**Calculated mean nearest-neighbour distance and density of crystals of three elements**

The values below are calculated with RPBE+U in VASP 6.6.1 and cover the mean nearest-neighbour distance and density of 8 crystals of three elements. The mean atomic mass is fixed by the formula and needs no calculation.

```
crystal     structure  mean nearest-neighbour distance (Å)  mean atomic mass (u)  density (g/cm³)
ZnCO3            R-3c                               1.4683                 25.08              4.3
ZnSiN2            R3m                               1.7860                 30.37              4.8
AlCuO2           P4mm                               1.9774                 30.63              4.5
CuScO2         P4/mmm                               2.0697                 35.12              5.3
HfSnO4           R-3m                               2.2047                 60.20              8.8
LaPtBi   half-Heusler                               3.0418                180.99             10.4
DyPtBi   half-Heusler                               2.9596                188.85             11.8
LuPtBi   half-Heusler                               2.9115                193.01             12.7
```

In most cases, the crystal with the higher mean atomic mass also has the larger mean nearest-neighbour distance. Compared with LaPtBi, LuPtBi has a higher mean atomic mass (193.01 u against 180.99 u) but a smaller mean nearest-neighbour distance (2.9115 Å against 3.0418 Å), contrary to the trend. The mean nearest-neighbour distance ranges from 1.4683 Å for ZnCO3 to 3.0418 Å for LaPtBi.